This table covers formation energy and mean nearest-neighbour distance for 15 crystals of two elements. The numbers come from calculations. They were run in VASP 6.6.1 with PBE+D3(BJ). The mean atomic mass comes straight from the chemical formula. It is not part of the calculations.

```
crystal  structure  formation energy (eV/atom)  mean nearest-neighbour distance (Å)  mean atomic mass (u)
LiC12       P6/mmm                     -0.0690                                1.499                 11.62
As2O3       P2_1/c                     -1.2067                                1.820                 39.57
Ge3N4       P6_3/m                     -0.0719                                1.858                 39.13
TeO2          Pbca                     -1.0977                                1.940                 53.20
NbO2      P6_3/mmc                     -2.2579                                2.075                 41.63
Se3Cl2      P2_1/c                     -0.2324                                2.321                 61.56
RuS2      P6_3/mmc                     -0.2462                                2.365                 55.06
GaSe           R3m                     -0.5573                                2.460                 74.35
CuBr        P4/nmm                     -0.3231                                2.507                 71.72
TaSe2       P6_3mc                     -0.8059                                2.595                112.96
CuCl2     fluorite                     -0.1151                                2.637                 44.82
CdCl2         R-3m                     -1.1846                                2.655                 61.10
BiP        WC type                      0.2279                                2.909                119.98
BiTe          R-3m                     -0.0970                                3.204                168.29
TlI3        I4/mmm                     -0.5519                                3.283                146.27
```

The mean nearest-neighbour distance and the mean atomic mass tend to rise together. A larger mean nearest-neighbour distance usually comes with a higher mean atomic mass. Some crystals may not follow. Not every pair fits. CuCl2 has the larger mean nearest-neighbour distance, 2.637 Å compared with 2.321 Å for Se3Cl2. Its mean atomic mass, 44.82 u, is lower than the 61.56 u of Se3Cl2. A further exception follows. For CdCl2, the mean nearest-neighbour distance is 2.655 Å. For GaSe, it is 2.460 Å. So CdCl2 has the larger mean nearest-neighbour distance. But the mean atomic mass of CdCl2 is lower, at 61.10 u against 74.35 u for GaSe. TlI3 has the largest mean nearest-neighbour distance in the table, at 3.283 Å. LiC12 has the smallest, at 1.499 Å. The mean nearest-neighbour distance of TaSe2 is 2.595 Å. The mean nearest-neighbour distance of CuCl2 is 2.637 Å, nearly the same. The mean atomic mass is 112.96 u for TaSe2 and 44.82 u for CuCl2.